Minimum direct gap and effective hole mass of sheets that contain molybdenum

VASP calculations at the r2SCAN+rVV10 level supplied the minimum direct gap and effective hole mass of the 6 sheets that contain molybdenum collected here. All geometries had first been relaxed with PBE+D3(BJ), a different method from the one used here.

| crystal | form | minimum direct gap (eV) | hole mass (mₑ) |
|---|---|---|---|
| MoS2 | single layer | 1.9 | 0.560 |
| MoSeS | single layer | 1.8 | 0.639 |
| WMoSe4 | single layer | 1.6 | 0.535 |
| WMoSe3S | 2 layers | 1.4 | 1.147 |
| Mo2Se3S | 3 layers | 1.2 | 0.906 |
| Mo2TeSeS2 | 2 layers | 1.0 | 2.025 |

Sorting the table by minimum direct gap reveals a broad trend: crystals with a larger minimum direct gap mostly have a smaller effective hole mass. One pair that goes against it is MoS2 and WMoSe4. Although MoS2 has the larger minimum direct gap, 1.9 eV compared with 1.6 eV, its effective hole mass of 0.560 mₑ is larger than the 0.535 mₑ of WMoSe4.